Calculated values for films that contain platinum: mean nearest-neighbour distance and density of states near the Fermi level

Each of the 12 films that contain platinum in the table has been treated with PBEsol in VASP, and the mean nearest-neighbour distance and density of states near the Fermi level given there are the results of these calculations.

| crystal | crystal structure | film | mean nearest-neighbour distance (Å) | DOS within 0.2 eV of the Fermi level (states/eV per atom) |
|---|---|---|---|---|
| Al4Ni3Pt(110) | P4/mmm | 8.2 Å | 2.4527 | 0.4 |
| CoNi2Pt3(110) | P4/mmm | 3.8 Å | 2.4956 | 1.5 |
| Li2Pt3B(001) | P4_332 | 6.8 Å | 2.2432 | 0.3 |
| TiPt3(111) | – | 9 Å, Pt at the surface | 2.6258 | 0.5 |
| PtRu(100) | Pmn2_1 | 6.8 Å | 2.5640 | 1.5 |
| Al5Ni4Pt(110) | P4/mmm | 8.2 Å | 2.4445 | 0.5 |
| Al4CoPtRu2(110) | P4/mmm | 10.5 Å | 2.5033 | 0.6 |
| Al3Pt2(10-10) | – | 11 Å, Al at the surface | 2.4810 | 0.3 |
| PtRh(11-20) | R-3m | 6.8 Å | 2.6095 | 1.9 |
| PdPt(101) | – | 14 Å, Pt at the surface | 2.7323 | 1.9 |
| Pt4Si2GePb(010) | – | 12 Å, Pb at the surface | 2.4317 | 0.4 |
| Cu2Pt(001) | I4/mmm | 9.8 Å | 2.5355 | 0.4 |

Crystals with a higher density of states near the Fermi level tend to have a larger mean nearest-neighbour distance as well. A comparison of CoNi2Pt3(110) with TiPt3(111) runs the other way. With 1.5 states/eV per atom against 0.5 states/eV per atom, the density of states near the Fermi level of CoNi2Pt3(110) is higher, while its mean nearest-neighbour distance, 2.4956 Å against 2.6258 Å, is smaller. The largest mean nearest-neighbour distance in the table, 2.7323 Å, belongs to PdPt(101), whereas Li2Pt3B(001) has the smallest, 2.2432 Å.